The table below lists the effective hole mass and mean nearest-neighbour distance of 12 crystals of space group R3m, as they were calculated with PBEsol in Quantum ESPRESSO 7.5. The mean atomic mass listed in the table followed from the formula alone, not from the calculations.

| crystal | hole mass (mₑ) | mean atomic mass (u) | mean nearest-neighbour distance (Å) |
|---|---|---|---|
| MgPbTeSe | 0.28 | 109.5 | 2.91 |
| MgPbSeS | 0.29 | 85.6 | 2.76 |
| ZnPbTe2 | 0.38 | 131.9 | 2.75 |
| Mg2Zn5Te6S | 0.24 | 83.8 | 2.59 |
| AlGaIn2P4 | 0.21 | 56.3 | 2.42 |
| Al3InP4 | 0.33 | 40.0 | 2.38 |
| Si9Ge5 | 0.16 | 44.0 | 2.37 |
| Zn7Se3S4 | 0.37 | 58.8 | 2.35 |
| YSc2In2N5 | 0.41 | 47.8 | 2.29 |
| Sc2AlIn2N5 | 0.57 | 41.7 | 2.21 |
| ScAl2GaN4 | 0.70 | 28.1 | 2.08 |
| CsClO3 | 2.89 | 43.3 | 1.85 |

In most cases, a crystal with a higher mean atomic mass than another also had a larger mean nearest-neighbour distance. An exception was found in YSc2In2N5 and Al3InP4. Although the mean atomic mass was higher for YSc2In2N5 (47.8 u) than for Al3InP4 (40.0 u), the mean nearest-neighbour distance of YSc2In2N5 was smaller: 2.29 Å against 2.38 Å.

Among the crystals of the table, MgPbTeSe had the largest mean nearest-neighbour distance, at 2.91 Å, and CsClO3 the smallest, at 1.85 Å. Although Si9Ge5 and CsClO3 hardly differed in mean atomic mass (44.0 u against 43.3 u), they differed clearly in mean nearest-neighbour distance, which was 2.37 Å for Si9Ge5 and 1.85 Å for CsClO3.